Below are 13 sheets that contain fluorine. For each, the mean nearest-neighbour distance and band gap are given. The values come from rev-vdW-DF2 calculations in VASP.

```
crystal             form  mean nearest-neighbour distance (Å)  band gap (eV)
BaSnF4      single layer                               2.3453          3.990
SnF4        single layer                               1.9673          3.906
TlF             4 layers                               2.4708          3.000
WO2F2       single layer                               1.8216          2.397
PbIF            2 layers                               2.8316          2.025
CaSnI2F2        2 layers                               2.7085          1.529
SrBiS2F     single layer                               2.5630          0.880
Cr2Cl3F3        2 layers                               2.1015          0.717
Ni2As3P2F3      2 layers                               1.9966          0.000
AgF2        single layer                               2.0972          0.000
SnPbNF          2 layers                               2.2733          0.000
PtAsF           5 layers                               2.3872          0.000
MnOF            2 layers                               1.8990          0.000
```

The band gap does not predict the mean nearest-neighbour distance here. No clear tendency is visible.